For 7 crystals of space group I-43m, the table shows the minimum optical phonon frequency, refractive index, lattice parameter a and band gap. These were obtained from PBEsol calculations in VASP.

```
crystal	min. optical phonon at Γ (cm⁻¹)	long-wavelength refractive index	a (Å)	band gap (eV)
Na3SbO4	-57	1.8	6.0040	2.1
Na3SbS4	66	2.3	7.1012	1.8
NbTl3Se4	28	3.0	7.7890	1.8
TaTl3Se4	27	2.9	7.8114	2.0
Na3AsS4	78	2.2	6.9871	1.4
Na3PS4	76	2.1	6.9176	2.1
VTl3Se4	31	3.2	7.6587	1.5
```

As a tendency, the refractive index is higher in crystals whose lattice parameter a is larger. This does not hold for every pair. TaTl3Se4 and VTl3Se4 go against this tendency. The lattice parameter a of TaTl3Se4 is larger, 7.8114 Å against 7.6587 Å. Yet its refractive index is lower, 2.9 against 3.2.

Imaginary phonon frequencies are written here with a negative sign. Their presence means that this form of the structure is not stable.